**Results for crystals that contain lanthanum, effective electron mass and minimum direct gap**

Calculated effective electron mass and minimum direct gap are given for 6 crystals that contain lanthanum. The calculations were done with PBEsol in CP2K. Relaxation of the structures was done beforehand, with r2SCAN. The mean atomic mass is not a result of the calculations. It follows from the formula.

```json
[
  {"crystal": "LaMgScO4 (Aem2)", "electron mass (mₑ)": 0.968, "mean atomic mass (u)": 38.88, "minimum direct gap (eV)": 3.4},
  {"crystal": "La2O3 (P-3m1)", "electron mass (mₑ)": 0.911, "mean atomic mass (u)": 65.16, "minimum direct gap (eV)": 3.8},
  {"crystal": "LaZrNO2 (I2_12_12_1)", "electron mass (mₑ)": 0.582, "mean atomic mass (u)": 55.23, "minimum direct gap (eV)": 2.5},
  {"crystal": "LaHfNO2 (Pmma)", "electron mass (mₑ)": 0.415, "mean atomic mass (u)": 72.68, "minimum direct gap (eV)": 1.1},
  {"crystal": "LaMgAlO4 (Aem2)", "electron mass (mₑ)": 0.407, "mean atomic mass (u)": 36.31, "minimum direct gap (eV)": 2.4},
  {"crystal": "NaLaSn2O6 (P4/mmm)", "electron mass (mₑ)": 0.200, "mean atomic mass (u)": 49.53, "minimum direct gap (eV)": 2.0}
]
```

Crystals with a larger effective electron mass mostly have a larger minimum direct gap as well. This is a tendency, not a strict rule. One exception is LaMgScO4 compared with La2O3: LaMgScO4 has the larger effective electron mass of the two (0.968 mₑ against 0.911 mₑ), yet its minimum direct gap is smaller (3.4 eV against 3.8 eV).